# The effective hole mass and effective electron mass of crystals that contain lead as calculated

The effective hole mass and effective electron mass shown in the table for 6 crystals that contain lead are not measured but computed, using LDA as implemented in SIESTA. Before these calculations, the crystal structures had been relaxed with a different method, namely rev-vdW-DF2.

```
crystal	hole mass (mₑ)	electron mass (mₑ)
Zn3PbO4 (R3m)	0.56	0.177
PbC2O4 (P-1)	1.47	1.700
SnPbO2 (Cm)	1.26	0.311
Mg3PbO4 (I4mm)	1.37	0.282
TaPb2BiO6 (Pmm2)	1.32	0.514
MgPbO2 (P4mm)	1.31	0.367
```

PbC2O4 stands out with an effective hole mass of 1.47 mₑ, the largest in the table, while the effective hole mass of Zn3PbO4, at 0.56 mₑ, is the smallest. Crystals with a larger effective hole mass tend to have a larger effective electron mass as well, although this is a tendency rather than a strict rule. A counterexample is provided by Mg3PbO4, whose effective hole mass of 1.37 mₑ is larger than the 1.31 mₑ of MgPbO2, while its effective electron mass (0.282 mₑ) is nevertheless smaller than the 0.367 mₑ of MgPbO2.